We used SIESTA with vdW-DF-C09 to calculate the densities of states near the Fermi level of 10 crystals that contain silicon. The table shows what came out. We did not relax the structures in this step. They had already been relaxed with PBE. We did not need any calculation for the mean atomic mass, because it comes straight from the formula.

| crystal | structure | DOS within 0.2 eV of the Fermi level (states/eV per atom) | mean atomic mass (u) |
|---|---|---|---|
| Si5Ge4C | I-4m2 | 0.07 | 44.30 |
| TiTaSi4 | F222 | 0.26 | 56.86 |
| NiPt3Si4 | Pm | 0.28 | 94.53 |
| Ti2MoSi2C5 | R3m | 0.34 | 30.79 |
| Ta2NbSi6 | C222 | 0.34 | 69.26 |
| Ti2Si3Ge | C2 | 0.37 | 42.10 |
| ScVSi4 | F222 | 0.43 | 34.71 |
| Co3PdSi3Ge | R3 | 0.44 | 55.01 |
| HfVSi4 | Amm2 | 0.60 | 56.96 |
| VPdSi | P-62m | 0.84 | 61.82 |

Looking at the density of states near the Fermi level, the two ends are VPdSi (0.84 states/eV per atom) and Si5Ge4C (0.07 states/eV per atom). The density of states near the Fermi level and the mean atomic mass do not seem to be connected in any clear way here. On average, the density of states near the Fermi level is 0.62 states/eV per atom for the 3 crystals that contain vanadium and 0.30 states/eV per atom for the rest.